### Calculated distance to the site's neighbours and change in volume per atom of point defects in crystals that contain oxygen

Below are 12 point defects in crystals that contain oxygen with their distance to the site's neighbours and change in volume per atom. We computed them with HSE12, using the unnamed plane-wave code.

<table>
<tr><th>crystal</th><th>crystal structure</th><th>defect</th><th>mean distance to neighbours (Å)</th><th>change in volume (%)</th></tr>
<tr><td>BaGeB2O6</td><td>R-3</td><td>25% Al</td><td>1.757</td><td>4.1</td></tr>
<tr><td>MgCu2O3</td><td>Pmmn</td><td>As-doped, cell of 48 atoms</td><td>2.364</td><td>4.1</td></tr>
<tr><td>La3GaO</td><td>Pm-3m</td><td>S-doped, cell of 35 atoms</td><td>2.682</td><td>3.7</td></tr>
<tr><td>ZnO</td><td>rock salt</td><td>Se-doped, cell of 54 atoms</td><td>2.361</td><td>3.4</td></tr>
<tr><td>Ca2Ta2O7</td><td>Fd-3m</td><td>P-doped, cell of 44 atoms</td><td>2.381</td><td>3.1</td></tr>
<tr><td>Ga2O3</td><td>C2/m</td><td>P-doped, cell of 40 atoms</td><td>2.152</td><td>2.2</td></tr>
<tr><td>LaCuO2</td><td>R-3m</td><td>12.5% Cd</td><td>2.126</td><td>1.6</td></tr>
<tr><td>Ba6NO3F2</td><td>C2/m</td><td>Cs-doped, cell of 36 atoms</td><td>3.028</td><td>1.5</td></tr>
<tr><td>V2O5</td><td>C2/c</td><td>10% N</td><td>1.845</td><td>1.5</td></tr>
<tr><td>Zr3TiO8</td><td>P-43m</td><td>Hf-doped, cell of 48 atoms</td><td>1.992</td><td>0.7</td></tr>
<tr><td>Nb4O5</td><td>P4_2/nmc</td><td>F-doped, cell of 36 atoms</td><td>2.292</td><td>0.7</td></tr>
<tr><td>BaMoO3</td><td>cubic perovskite</td><td>25% K</td><td>2.825</td><td>-2.0</td></tr>
</table>

There is no clear trend between change in volume per atom and distance to the site's neighbours among these crystals.